# Table of calculated shear modulus, bulk modulus and lattice parameter a for crystals of space group R3 that contain molybdenum

Calculations with MACE 0.3.16 at the MACE-MPA-0 level yielded the shear modulus, bulk modulus and lattice parameter a reported below for 11 crystals of space group R3 that contain molybdenum.

| crystal | shear modulus (GPa) | bulk modulus (GPa) | a (Å) |
|---|---|---|---|
| NaLiZrMoO6 | 50.3 | 94.6 | 5.40 |
| Na2ZrMoO6 | 54.6 | 99.9 | 5.60 |
| Li2ZrMoO6 | 57.0 | 98.6 | 5.24 |
| Fe3MoGe4 | 63.6 | 110.8 | 6.75 |
| Nb3CoAgMo3 | 64.9 | 185.3 | 7.12 |
| Ta3Co2WMo3 | 65.9 | 210.0 | 7.65 |
| Co3MoGe4 | 77.6 | 153.9 | 6.70 |
| Nb3AlCuMo3 | 85.6 | 184.6 | 7.13 |
| Ta3CoW2Mo3 | 90.0 | 261.9 | 7.76 |
| TaWMoN3 | 183.2 | 428.3 | 4.96 |
| WMoN2 | 223.6 | 445.4 | 4.88 |

The lattice parameter a is largest for Ta3CoW2Mo3 (7.76 Å) and smallest for WMoN2 (4.88 Å). Comparing the lattice parameter a with the bulk modulus, we find no clear trend in this table.